## A comparison of mean nearest-neighbour distance and band gap across crystals of space group Pbcn that contain oxygen

The following table lists 8 crystals of space group Pbcn that contain oxygen together with their mean nearest-neighbour distance and band gap, values that were obtained from r2SCAN calculations carried out in the unnamed plane-wave code.

```
crystal  mean nearest-neighbour distance (Å)  band gap (eV)
ZnS2O5                                 1.602           3.84
SnO2                                   2.035           2.07
ZnTe2O5                                1.913           2.72
TaAlO4                                 1.886           3.91
LaSbO4                                 2.042           3.85
NbAlO4                                 1.883           3.20
ZnSe2O5                                1.749           3.51
Y2O3                                   2.235           4.89
```

No clear relation between the mean nearest-neighbour distance and the band gap emerges from these results.